## Band gaps for a set of crystals of space group P2_1 that contain oxygen

Calculations with CP2K at the PBE level furnish the band gaps of the 17 crystals of space group P2_1 that contain oxygen collected in the following table. The geometries used here are those obtained from an earlier relaxation with PBEsol. The mean atomic mass depends only on the formula and is therefore not a calculated quantity. Calculations of this kind do not reveal whether all of these crystals can actually be made, and some of them exist only on paper.

```
crystal    mean atomic mass (u)  band gap (eV)
ZrMoO4                     41.9           0.00
WSeO6                      44.9           0.60
CrWO6                      41.5           1.20
LiAgCO3                    29.1           1.96
HfTiO4                     48.4           2.50
YNbO4                      41.0           2.60
LuNbO4                     55.3           2.63
ScNbO4                     33.6           2.66
YTaO4                      55.6           3.16
ScTaO4                     48.3           3.18
LaNbO4                     49.3           3.33
ZrHf3O8                    62.9           3.81
SiGeN2O                    28.9           3.86
TiGeO4                     30.7           3.94
TiSiO4                     23.3           4.13
Li2H2SeO5                  17.5           4.14
HfSiO4                     45.1           4.86
```

The band gap is largest for HfSiO4, with 4.86 eV, and smallest for ZrMoO4, with 0.00 eV. Knowing the band gap of a crystal in this set would tell one little about its mean atomic mass.